**Formation energy and shear modulus for crystals that contain hafnium**

Calculated values (MACE-MPA-0, MACE) of the formation energy and shear modulus are tabulated for 17 crystals that contain hafnium.

```
crystal	structure	formation energy (eV/atom)	shear modulus (GPa)
HfTaSiGe	Pm	-0.48	80.37
HfVN2	Pmmn	-1.34	114.37
HfMoSi4	P4/mmm	-0.46	128.50
Hf2TiSnO8	P2	-3.08	46.65
Hf4Cu3SnO12	Im-3	-2.49	87.45
HfTiNbN3	Imm2	-1.52	90.50
Hf3Nb3C5	Cm	-0.81	143.48
HfGa2Co2	I4/mmm	-0.27	39.98
Hf3WMo2N6	P3	-0.86	42.57
HfTa2N3	P-3m1	-1.24	63.54
Zr2HfTiSi4O16	C2	-3.13	88.02
ZrHfSi4	Amm2	-0.62	106.30
Zr3Hf3O2	P1	-1.44	57.51
HfSi2SnO8	P-1	-2.67	126.01
CsLaHf2O6	P4/mmm	-3.37	89.64
Hf3W2MoN6	P3	-0.86	41.98
HfSi2GeO8	P-1	-2.68	143.99
```

No tendency linking the formation energy to the shear modulus can be made out from these values. HfGa2Co2 has the highest formation energy (-0.27 eV/atom) and CsLaHf2O6 the lowest formation energy (-3.37 eV/atom).